Scope: 8 crystals of space group I4_1/amd. Quantities: maximum zone-centre phonon frequency without LO shift, minimum direct gap and minimum optical phonon frequency. All were calculated with PBEsol in CP2K.

| crystal | max. phonon at Γ, no LO shift (cm⁻¹) | minimum direct gap (eV) | min. optical phonon at Γ (cm⁻¹) |
|---|---|---|---|
| HfSiO4 | 1003.41 | 5.9 | 103.77 |
| HfO2 | 654.60 | 4.7 | 103.99 |
| ZrO2 | 630.15 | 4.1 | 137.63 |
| LuVO4 | 908.58 | 2.9 | 89.71 |
| InPO4 | 1018.37 | 2.7 | 89.75 |
| TiO2 | 622.84 | 2.4 | 132.86 |
| HfSiS4 | 578.64 | 1.7 | −55.42 |
| LiInS2 | 307.39 | 1.5 | 60.51 |

In most cases, a larger minimum direct gap goes with a higher maximum zone-centre phonon frequency without LO shift. Compare HfO2 and InPO4. Minimum direct gap: 4.7 eV and 2.7 eV. Maximum zone-centre phonon frequency without LO shift: 654.60 cm⁻¹ and 1018.37 cm⁻¹. So HfO2 has the larger minimum direct gap but the lower maximum zone-centre phonon frequency without LO shift. TiO2 2.4 eV, ZrO2 4.1 eV, HfO2 4.7 eV: one element steps down its group, and the minimum direct gap goes up at every step.

Some frequencies in the table may be negative. These stand for imaginary modes, and the structure is then not stable in this form.